## Calculated density and volume per atom for crystals of space group Cm

Below you'll find the density and volume per atom of 17 crystals of space group Cm. Everything was calculated in GPAW at the PBEsol level.

```
crystal,density (g/cm³),volume per atom (Å³)
TaNb2N3,10.657,10.616
LaTi2SbO6,6.100,12.314
NbVO5,4.092,12.976
ZrSiC2,4.526,13.147
ZrWN,11.892,13.455
Si5Ge2C3,3.869,13.807
TiW3Si5,9.832,13.883
AlB3As2P2,3.859,14.589
Si2GeC,3.881,15.061
AlIn5As2N4,6.151,18.155
Al3AgSn,5.501,18.565
Si6Ge5C,3.942,19.082
Mg3ZnSe2S2,3.199,23.383
Hf4TeSe2S5,6.784,23.658
AlGa5In2As8,5.160,24.230
ZrSnSe2S2,4.876,24.519
Cu2GeTe3,6.120,26.345
```

The range of volume per atom runs from 10.616 Å³ for TaNb2N3 up to 26.345 Å³ for Cu2GeTe3. As far as this table goes, density and volume per atom look unrelated. To get a density, divide the average atomic mass (in u) by the volume per atom (in Å³). The factor 1.6605 turns the result into g/cm³. Of the crystals listed, 3 contain selenium. Their volume per atom averages 23.853 Å³, against 16.159 Å³ for the remaining ones.